# Calculated mean nearest-neighbour distance, elastic constant C11 and elastic constant C13 for crystals of four elements

Listed below are the mean nearest-neighbour distance, elastic constant C11 and elastic constant C13 of 9 crystals of four elements. All values were calculated with PET-OMAD-S using UPET 0.3.1.

| crystal | structure | mean nearest-neighbour distance (Å) | C11 (GPa) | C13 (GPa) |
|---|---|---|---|---|
| ZnCd3TeSe3 | P3m1 | 2.5871 | 71.6 | 35 |
| VInCd2As4 | I-4 | 2.4578 | 74.4 | 53 |
| CaMg2SbAs | P-3m1 | 2.8107 | 87.1 | 24 |
| In2BSb2P | I-4m2 | 2.4508 | 95.0 | 50 |
| Ga5As2PN2 | R3m | 2.1507 | 138.3 | 54 |
| La2CdPtGe2 | P-6m2 | 2.7662 | 160.5 | 51 |
| Na2WSnO6 | R-3 | 2.0182 | 248.4 | 88 |
| AlGa2BN4 | P3m1 | 1.7837 | 292.0 | 118 |
| Zr2TaC2N | P-3m1 | 2.2635 | 443.9 | 170 |

The mean nearest-neighbour distance ranges from 1.7837 Å for AlGa2BN4 to 2.8107 Å for CaMg2SbAs. A tendency is seen for the mean nearest-neighbour distance to be smaller in crystals whose elastic constant C13 is higher. This does not hold for Zr2TaC2N and Na2WSnO6. The elastic constant C13 of Zr2TaC2N is higher, 170 GPa against 88 GPa, while its mean nearest-neighbour distance is larger, 2.2635 Å against 2.0182 Å.